The table lists the change in volume per atom and distance to the site's neighbours of 12 point defects in crystals that contain molybdenum, calculated with MACE-MPA-0+D3(BJ) in MACE.

| crystal | crystal structure | defect | change in volume (%) | mean distance to neighbours (Å) |
|---|---|---|---|---|
| Mo2TeSe3 | P3m1 | 5.56% Cl | 0.00 | 2.531 |
| MoSeS | P-3m1 | 12.5% N, −3% biaxial strain in the (0001) plane | -0.16 | 1.999 |
| Mo2SeS3 | Pmn2_1 | 12.5% Fe | -0.06 | 2.294 |
| Mo4SeS7 | P3m1 | 14.3% Br | 3.80 | 2.614 |
| MoN2 | P6_3/mmc | Nb-doped, cell of 24 atoms | 1.30 | 2.173 |
| WMoTeS3 | P3m1 | 16.7% As | -0.87 | 2.576 |
| W3MoSe8 | P-6m2 | I-doped, cell of 36 atoms | 1.47 | 2.758 |
| WMoSe4 | P-3m1 | 25% Nb | 0.32 | 2.579 |
| WMo3Se2S6 | P3m1 | Bi-doped, cell of 36 atoms | 1.77 | 2.833 |
| Mo4Se7S | P3m1 | 25% Nb | 0.80 | 2.578 |
| Mo2TeSe2S | P3m1 | 8.33% V | -0.02 | 2.441 |
| MoSe2 | P6_3/mmc | 25% In | 3.30 | 2.751 |

Of all entries, Mo4SeS7 with 14.3% Br has the largest change in volume per atom (3.80 %) and WMoTeS3 with 16.7% As the smallest (-0.87 %). Across the table, the change in volume per atom tends to be larger in crystals whose distance to the site's neighbours is larger. Compare WMoTeS3 with 16.7% As and Nb-doped MoN2: the distance to the site's neighbours is 2.576 Å for WMoTeS3 with 16.7% As and 2.173 Å for Nb-doped MoN2, while the change in volume per atom is -0.87 % and 1.30 %. So the crystal with the larger distance to the site's neighbours here has the smaller change in volume per atom. Averaged over the 3 crystals that contain tellurium, the change in volume per atom is -0.30 %. For the rest it is 1.39 %.